# Calculated effective electron mass and minimum direct gap for crystals that contain indium

This report covers 11 crystals that contain indium. Their effective electron mass and minimum direct gap were obtained from revTPSS calculations carried out with VASP 6.6.1. We did not relax the structures with the same method. They had been relaxed with PBE before these calculations.

```
crystal	structure	electron mass (mₑ)	minimum direct gap (eV)
In2O3	Pbcn	0.12	0.763
LiInS2	R3m	0.20	0.876
Al2InBN4	P3m1	0.27	0.998
YSc3InN5	R3m	0.34	1.359
Sc3InBN5	R3m	0.47	1.598
YInN2	R-3m	0.16	1.674
RbZr2InO6	I-42m	0.42	1.712
Sc3GaInN5	R3m	0.51	1.784
Li2In2SiGe3O12	P1	0.35	3.008
ScAl2InO6	R3	0.38	3.452
TaInSi2O8	I-4m2	1.41	3.927
```

If you compare two crystals from the table, the one with the larger minimum direct gap usually also has the larger effective electron mass. An example that breaks the trend is Li2In2SiGe3O12, which has a larger minimum direct gap than Sc3InBN5 (3.008 eV and 1.598 eV) but an effective electron mass that is smaller (0.35 mₑ and 0.47 mₑ). Sorted from the largest effective electron mass to the smallest effective electron mass, the list starts with TaInSi2O8 at 1.41 mₑ and ends with In2O3 at 0.12 mₑ. Bear in mind that these calculations say nothing about whether every crystal here can be made, and some are known only on paper.